## Crystals that contain tungsten: longitudinal speed of sound, entropy at 298 K and elastic constant C11

Here are calculated longitudinal speed of sound, entropy at 298 K and elastic constant C11 for 18 crystals that contain tungsten. The calculations were done with PBEsol in Quantum ESPRESSO. I took the mean atomic mass straight from the formula, not from the calculations.

```
crystal             longitudinal speed of sound (km/s)  entropy at 298 K (J/(K·mol of atoms))  mean atomic mass (u)  C11 (GPa)
WPbO4 (I4_1/a)                                    3.58                                   27.4                 75.84        115
SrWO4 (I4_1/a)                                    4.24                                   23.5                 55.91        122
CaWO4 (I4_1/amd)                                  4.66                                   23.8                 47.99        152
Al5W (P6_322)                                     6.83                                   23.8                 53.12        256
Ta7W (Im-3m)                                      4.26                                   39.5                181.31        307
CuW (P4/nmm)                                      4.72                                   35.0                123.69        314
ZrW2 (cubic Laves)                                4.99                                   33.5                152.97        334
RuWGe2 (Heusler)                                  4.80                                   39.1                107.54        335
WP (WC type)                                      6.08                                   23.8                107.41        394
NbW (CsCl type)                                   5.15                                   31.5                138.37        406
TaRuWMo (F-43m)                                   5.47                                   34.5                140.45        459
ReW (CsCl type)                                   5.22                                   38.9                185.03        505
WMo (P4/nmm)                                      5.73                                   30.7                139.90        523
WMo (CsCl type)                                   5.76                                   30.5                139.90        529
TaW7 (Im-3m)                                      5.20                                   32.5                183.48        540
WMoC2 (P-3m1)                                     7.61                                   17.2                 75.95        598
WN (WC type)                                      6.32                                   23.5                 98.92        698
WC (WC type)                                      7.15                                   15.7                 97.93        739
```

Longitudinal speed of sound ranges from 3.58 km/s for WPbO4 up to 7.61 km/s for WMoC2. Sorting by longitudinal speed of sound puts the crystals roughly, but not exactly, in order of rising elastic constant C11. One exception is Al5W: its longitudinal speed of sound is higher than that of TaW7 (6.83 km/s against 5.20 km/s), yet its elastic constant C11 is lower (256 GPa against 540 GPa). The 3 crystals that contain oxygen have a mean longitudinal speed of sound of 4.16 km/s. The others average 5.69 km/s.